Using GPAW, I obtained the effective electron mass, volume per atom and formation energy of 13 crystals that contain cadmium at the PBEsol level. These calculated values are listed in the table. The mean atomic mass column requires no calculation, as it is determined by the formula of each crystal.

```
crystal              electron mass (mₑ)  volume per atom (Å³)  formation energy (eV/atom)  mean atomic mass (u)
ZnCd3Se4 (P3m1)                    0.06                26.564                      -0.571                 89.81
CdCu2SiSe4 (I-4)                   0.06                22.103                      -0.348                 72.93
BaSrCd4P4 (C2/m)                   0.09                23.977                      -0.609                 79.85
Cd4SeS3 (P-43m)                    0.09                25.417                      -0.617                 78.10
KCdP (P4/nmm)                      0.11                24.884                      -0.365                 60.83
MgCd3Se2S2 (Amm2)                  0.12                25.748                      -0.774                 72.95
Zn3CdS4 (P3m1)                     0.16                20.489                      -0.759                 54.60
Cs2CdHgCl6 (Fm-3m)                 0.19                28.724                      -1.411                 79.15
ZnCd2Sn3O6 (Cm)                    0.19                17.403                      -1.266                 61.86
ZrCdAu6Se6 (R3)                    0.21                24.155                      -0.243                132.81
MgCdSn2O6 (R3)                     0.23                12.064                      -1.817                 47.01
Cs2MgCdBr6 (P-6m2)                 0.38                32.860                      -1.617                 88.20
K2MnCdCu2S4 (P-4m2)                2.13                20.603                      -0.678                 50.09
```

Crystals with a larger volume per atom tend to have a higher mean atomic mass as well, although the trend is not strict. An exception is Cs2CdHgCl6: its volume per atom of 28.724 Å³ is larger than that of ZrCdAu6Se6 (24.155 Å³), but its mean atomic mass is lower, 79.15 u compared with 132.81 u. At 32.860 Å³, the volume per atom of Cs2MgCdBr6 is the largest in the table. The smallest volume per atom, 12.064 Å³, belongs to MgCdSn2O6.